## Table of volume per atom and maximum atomic spin moment for crystals of space group R3 that contain oxygen

Each of the 7 crystals of space group R3 that contain oxygen in the table was calculated with BLYP in SIESTA, and the rows give the resulting volume per atom and maximum atomic spin moment.

| crystal | volume per atom (Å³) | max. spin moment of an atom (μB) |
|---|---|---|
| Mn2FeSnO6 | 11.5 | 4.409 |
| Mn2NiSnO6 | 11.3 | 4.176 |
| Mn2CoSnO6 | 11.2 | 4.074 |
| Mn2CdSnO6 | 12.4 | 4.009 |
| Mn3CrO6 | 10.3 | 3.991 |
| CrFe3O6 | 10.4 | 3.753 |
| V3CrO6 | 10.3 | 2.535 |

In most pairs of crystals, the one with the larger maximum atomic spin moment also has the larger volume per atom. The tendency does not hold for Mn2NiSnO6 compared with Mn2CdSnO6. With 4.176 μB its maximum atomic spin moment is larger than the 4.009 μB of Mn2CdSnO6, while its volume per atom of 11.3 Å³ is smaller than 12.4 Å³. The maximum atomic spin moment spans from 2.535 μB for V3CrO6 to 4.409 μB for Mn2FeSnO6.